The work function and net spin moment per atom of films that contain cobalt from calculation

For 17 films that contain cobalt, the work function and net spin moment per atom were computed at the PBE level with the unnamed plane-wave code. The values are given in the table.

| crystal | crystal structure | film | work function (eV) | net moment per atom (μB) |
|---|---|---|---|---|
| Nb3Co8(100) | C2/m | 4.0 Å | 4.25 | 0.55 |
| Al6Co5Ni5Cu4(110) | – | 10 Å, Cu at the surface | 4.80 | 0.16 |
| TiFe2Co3(110) | – | 12 Å, Ti at the surface | 4.21 | 1.51 |
| CoNi2Pd(010) | C2/m | 6.5 Å | 4.47 | 0.94 |
| CoAu(110) | P4/mmm | 5.9 Å | 4.90 | 0.97 |
| Hf2Fe3Co5(110) | – | 10 Å, Hf at the surface | 3.71 | 1.36 |
| CoPt(110) | P4/mmm | 7.6 Å | 5.06 | 1.20 |
| MnFeCoNi(110) | P4mm | 4.1 Å | 4.59 | 2.25 |
| Fe2CoPd(110) | P4/mmm | 5.8 Å | 4.70 | 1.99 |
| Fe2Co3Ru(110) | – | 12 Å, Ru at the surface | 4.87 | 2.07 |
| CoW(11-20) | WC type | 4.0 Å | 4.21 | 0.69 |
| CaCoCu4O6(100) | – | 8 Å, Ca at the surface | 4.04 | 0.20 |
| CoNiPt(11-20) | P3m1 | 4.0 Å | 4.83 | 1.06 |
| CoCu(100) | C2/m | 8.2 Å | 4.82 | 0.83 |
| TiFeCo2(110) | – | 8 Å, Ti at the surface | 4.25 | 1.12 |
| Co3Ag2Ru(11-20) | – | 8 Å, Ru at the surface | 4.18 | 1.28 |
| Fe3Co2Pt(010) | Cmmm | 11.7 Å | 4.62 | 2.10 |

No clear relation between the work function and the net spin moment per atom was found in this table. Of the crystals listed, MnFeCoNi(110) had the largest net spin moment per atom (2.25 μB) and Al6Co5Ni5Cu4(110) the smallest (0.16 μB).